We computed band gaps with LDA in SIESTA for 10 crystals of space group Pmma, and the table gives the results. Unlike the other columns, the mean atomic mass needs no calculation, since the formula fixes it.

| crystal | mean atomic mass (u) | band gap (eV) |
|---|---|---|
| HfSiO4 | 45.10 | 4.53 |
| VPt | 123.01 | 0.00 |
| CuAuSn2 | 124.48 | 0.00 |
| TiSiO4 | 23.32 | 3.39 |
| ZrSiO4 | 30.55 | 4.22 |
| Li2BiSbTe4 | 106.88 | 0.00 |
| ZrHfTa2W2 | 166.55 | 0.00 |
| SiGeO4 | 27.45 | 3.82 |
| CaSnO2 | 47.70 | 0.63 |
| ZrHfV2W2 | 123.21 | 0.00 |

- In the series TiSiO4 3.39 eV, ZrSiO4 4.22 eV, HfSiO4 4.53 eV, only one element changes, moving down its group, and the band gap rises at every step.
- The band gap and the mean atomic mass tend to move in opposite directions: where the band gap is larger, the mean atomic mass is mostly lower.
- Look at HfSiO4 and TiSiO4 to see that the rule is not strict: HfSiO4 has a larger band gap (4.53 eV against 3.39 eV), but a higher mean atomic mass (45.10 u against 23.32 u).
- If we split the table, the 4 crystals that contain silicon average 3.99 eV in band gap, the remaining ones 0.10 eV.